Computed values of interlayer binding energy, band gap and layer spacing for sheets that contain selenium

The following values of interlayer binding energy, band gap and layer spacing were computed for 9 sheets that contain selenium. All calculations were performed with PBE+D3(BJ) in GPAW.

| crystal | form | binding energy of the two layers (J/m²) | band gap (eV) | layer spacing (Å) |
|---|---|---|---|---|
| Al2TeSe | turned 180°, Se over Te | 0.1850 | 1.35 | 8.9940 |
| In2SeS | parallel, Se over S | 0.1844 | 1.32 | 8.9365 |
| Ga2SeS | parallel, S over Se | 0.1917 | 1.79 | 8.4856 |
| WTeSe | turned 180°, Te over Se | 0.3922 | 0.84 | 7.2667 |
| HfTeSe | turned 180°, Te over Se | 0.2915 | 0.00 | 7.0284 |
| NiPtSe2 | turned 180°, Se over Ni | 0.7046 | 0.00 | 6.3978 |
| WSeS | parallel, S over a hollow | 0.5358 | 0.97 | 6.2615 |
| TaSe2 | turned 180°, Se over a hollow | 0.5803 | 0.00 | 6.2017 |
| PtTeSe | turned 180°, Te over Te | 0.5865 | 0.00 | 5.3218 |

A tendency can be seen in the table: where the interlayer binding energy is higher, the layer spacing is usually smaller. The trend does not hold for NiPtSe2 and TaSe2: although NiPtSe2 has the higher interlayer binding energy of the two (0.7046 J/m² against 0.5803 J/m²), its layer spacing of 6.3978 Å is larger than the 6.2017 Å of TaSe2. The largest layer spacing in the table is found for Al2TeSe, at 8.9940 Å, and the smallest layer spacing for PtTeSe, at 5.3218 Å.